Calculations with PBE+D4 in VASP 6.6.1 yield the minimum optical phonon frequency, mean nearest-neighbour distance and maximum zone-centre phonon frequency without LO shift for 10 crystals that contain antimony. These values make up the table. The mean atomic mass in the table comes from the chemical formula, not from the calculations.

```
crystal   structure  mean atomic mass (u)  min. optical phonon at Γ (cm⁻¹)  mean nearest-neighbour distance (Å)  max. phonon at Γ, no LO shift (cm⁻¹)
B2SbAs        P-4m2                  54.6                            153.9                                2.136                                681.73
Li2CuSb     Heusler                  49.8                             60.9                                2.709                                360.70
AlInSbAs       Pmm2                  84.6                             52.1                                2.582                                327.21
Li2AgSb     Heusler                  60.9                             71.4                                2.803                                323.85
InAlSb2       P-4m2                  96.3                             44.5                                2.714                                311.43
NaLi2Sb     Heusler                  39.7                            144.6                                2.931                                299.22
GaSb       wurtzite                  95.7                             35.5                                2.643                                224.93
RbLi2Sb     Heusler                  55.3                             92.5                                3.185                                223.54
CsLi2Sb     Heusler                  67.1                             67.8                                3.295                                191.04
Sb2Te3         R-3m                 125.3                             52.1                                3.035                                167.46
```

Among these crystals, B2SbAs reaches the highest maximum zone-centre phonon frequency without LO shift. The crystal with the lowest maximum zone-centre phonon frequency without LO shift is Sb2Te3. Where the maximum zone-centre phonon frequency without LO shift is higher, the mean nearest-neighbour distance is usually smaller. The tendency does not hold for Li2AgSb and GaSb. Although the maximum zone-centre phonon frequency without LO shift is higher for Li2AgSb, at 323.85 cm⁻¹ compared with 224.93 cm⁻¹, its mean nearest-neighbour distance of 2.803 Å is larger than the 2.643 Å of GaSb. GaSb and RbLi2Sb have nearly the same maximum zone-centre phonon frequency without LO shift, 224.93 cm⁻¹ and 223.54 cm⁻¹. Their mean nearest-neighbour distances differ clearly, at 2.643 Å and 3.185 Å.